This entry records effective electron mass, band gap and volume per atom for 11 crystals of space group P4mm that contain oxygen. None of the values are measured: each comes from a PBEsol calculation in GPAW 26.7.0.

```
crystal      electron mass (mₑ)  band gap (eV)  volume per atom (Å³)
Ca2HfSnO6                   0.4           3.27                  13.5
HfSnPb2O6                   0.3           2.32                  13.9
Mg2HfTiO6                   0.5           2.66                  12.9
NaPb2BiO6                   0.3           0.35                  15.8
Ti2SnPb3O9                  0.8           1.60                  12.9
KNbO3                       0.4           1.56                  12.8
ZrTi2Pb3O9                  0.8           1.59                  13.1
Sr2Cu2SeOF2                 0.3           0.42                  15.5
PbZrO3                      0.3           2.08                  14.3
Ba2HfTiO6                   0.6           2.44                  13.7
SrCaTi2O6                   0.6           1.84                  11.7
```

For volume per atom, the extremes are NaPb2BiO6 at 15.8 Å³ and SrCaTi2O6 at 11.7 Å³, the former being the largest and the latter the smallest in the set. On the whole, crystals with a larger effective electron mass have a smaller volume per atom. The tendency is not without exceptions. ZrTi2Pb3O9 goes against this: its effective electron mass is larger than that of KNbO3 (0.8 mₑ against 0.4 mₑ), yet its volume per atom is larger (13.1 Å³ against 12.8 Å³). Mean volume per atom: 12.9 Å³ for the 5 crystals that contain titanium, 14.3 Å³ for all the others.